The table lists 9 crystals of space group P3m1. For each one it gives the maximum zone-centre phonon frequency without LO shift, bulk modulus and minimum optical phonon frequency. All values were calculated with LDA in CP2K.

```
crystal   max. phonon at Γ, no LO shift (cm⁻¹)  bulk modulus (GPa)  min. optical phonon at Γ (cm⁻¹)
Si3PbC4                                  915.5                 192                              101
SiGePbC                                  709.9                  92                               70
Si5Ge                                    511.4                  93                               60
Zn5HgS6                                  354.3                  81                               27
Sn4Se3S5                                 339.7                  39                               20
Ga2TeSe                                  297.5                  30                               13
Ga3InTe4                                 285.1                  27                               17
Cd2AsI                                   219.3                  32                               27
GaIn2Sb3                                 210.1                  49                               32
```

As a rule, the bulk modulus goes up with the maximum zone-centre phonon frequency without LO shift. It is a tendency, not a law. Not every crystal fits. Ga2TeSe has a higher maximum zone-centre phonon frequency without LO shift than GaIn2Sb3, 297.5 cm⁻¹ against 210.1 cm⁻¹. Yet its bulk modulus is lower, 30 GPa against 49 GPa. On average, the maximum zone-centre phonon frequency without LO shift is 712.3 cm⁻¹ for the 3 crystals that contain silicon, and 284.3 cm⁻¹ for the others.